The table below lists the band gap, formation energy and effective electron mass of 10 crystals that contain zinc, calculated with r2SCAN in GPAW 26.7.0.

| crystal | structure | band gap (eV) | formation energy (eV/atom) | electron mass (mₑ) |
|---|---|---|---|---|
| ZnCd2WN4 | Pc | 1.760 | −0.2226 | 0.7 |
| MgZnSi2O6 | C2/c | 4.726 | −2.7204 | 0.5 |
| HfZn4SiO8 | I-4 | 3.037 | −2.2536 | 0.4 |
| MgZn3O4 | P3m1 | 1.678 | −1.9377 | 0.2 |
| Mg3Zn2CdS6 | Pm | 2.725 | −1.2875 | 0.2 |
| Zn4SiGeSn2N8 | P1 | 1.681 | −0.3546 | 0.2 |
| Zn5SeS4 | Imm2 | 2.387 | −0.9728 | 0.2 |
| Zn3CdSe2S2 | Cmm2 | 1.807 | −0.8709 | 0.2 |
| Zn3CdTe3Se | R3m | 1.353 | −0.6079 | 0.1 |
| ZnBeSn2As4 | I-4 | 0.796 | −0.2624 | 0.1 |

The band gap is largest for MgZnSi2O6 (4.726 eV) and smallest for ZnBeSn2As4 (0.796 eV). There is a tendency for the band gap to increase along with the effective electron mass: crystals with a larger effective electron mass mostly have a larger band gap. Not all crystals follow this pattern. The effective electron mass is larger for ZnCd2WN4 (0.7 mₑ) than for Mg3Zn2CdS6 (0.2 mₑ), whereas the band gap of ZnCd2WN4 (1.760 eV) is smaller than that of Mg3Zn2CdS6 (2.725 eV). Those 3 crystals that contain silicon show a mean band gap of 3.148 eV, whereas the others show 1.787 eV.

These results do not imply that all of the crystals can be prepared. Calculations of this kind are silent on that question, and some of the structures are hypothetical.